### Volume per atom, effective hole mass and density across crystals that contain oxygen

Here are calculated volume per atom, effective hole mass and density for 8 crystals that contain oxygen. The calculations were done with r2SCAN+D3(BJ) in VASP. The mean atomic mass column comes from the chemical formula alone.

```
crystal  structure  mean atomic mass (u)  volume per atom (Å³)  hole mass (mₑ)  density (g/cm³)
BiIO          Pnma                   117                25.596             0.8             7.61
Bi2S2O      P4/nmm                   100                21.658             0.2             7.64
CdSnO2      P4/nmm                    66                15.903             0.6             6.87
ZnSnO2      P4/nmm                    54                14.521             0.6             6.18
GeSnO3        C2/m                    48                13.597             0.4             5.85
As2O3        Fd-3m                    40                16.232             3.2             4.05
SiO2      P4_2/mnm                    20                 7.731             1.2             4.30
HO        P4_12_12                     9                 7.236             5.4             1.95
```

Sorting by mean atomic mass puts the crystals roughly, but not exactly, in order of rising volume per atom. One exception is ZnSnO2: its mean atomic mass is higher than that of As2O3 (54 u against 40 u), yet its volume per atom is smaller (14.521 Å³ against 16.232 Å³). Of all entries, BiIO has the largest volume per atom, at 25.596 Å³, and HO has the smallest, at 7.236 Å³.